### Results for density and band gap of crystals of space group Pna2_1

For 6 crystals of space group Pna2_1, the density and band gap were calculated with r2SCAN+rVV10 using the unnamed plane-wave code, and the values are given below.

| crystal | density (g/cm³) | band gap (eV) |
|---|---|---|
| LiH3CO3 | 1.585 | 5.8 |
| Sc2O3 | 3.746 | 4.7 |
| ScAlN2 | 3.444 | 3.4 |
| Se2C | 3.223 | 2.4 |
| LiInSe2 | 4.479 | 2.2 |
| InAgS2 | 4.906 | 0.9 |

Where the density is higher, the band gap is mostly smaller. This tendency is not followed by Sc2O3 and Se2C. Although Sc2O3 has the higher density (3.746 g/cm³, compared with 3.223 g/cm³ for Se2C), its band gap of 4.7 eV is larger than the 2.4 eV of Se2C. The highest density in the table is found for InAgS2 (4.906 g/cm³), the lowest for LiH3CO3 (1.585 g/cm³).